This table brings together 7 crystals of space group P6_3/mmc that contain nitrogen and reports their density, lattice parameter a and formation energy, which we compute with OFR2 in VASP 6.6.1. The mean atomic mass in the table follows from the formula and not from the calculations.

| crystal | density (g/cm³) | a (Å) | formation energy (eV/atom) | mean atomic mass (u) |
|---|---|---|---|---|
| Hf2InN | 12.29 | 3.213 | -1.187 | 121.5 |
| MgWN2 | 10.14 | 2.909 | -1.112 | 59.0 |
| Zr2InN | 7.51 | 3.274 | -1.248 | 77.8 |
| V2InN | 7.42 | 3.005 | -0.735 | 57.7 |
| Ti2InN | 6.60 | 3.056 | -1.232 | 56.1 |
| MgMoN2 | 6.41 | 2.905 | -1.123 | 37.1 |
| MgVN2 | 4.74 | 2.857 | -1.191 | 25.8 |

Crystals with a larger lattice parameter a tend to have a higher mean atomic mass as well. One exception involves Ti2InN and MgWN2. Although Ti2InN has the larger lattice parameter a, with 3.056 Å against 2.909 Å, its mean atomic mass of 56.1 u is lower than that of MgWN2, 59.0 u. The lattice parameter a ranges from 2.857 Å for MgVN2 to 3.274 Å for Zr2InN.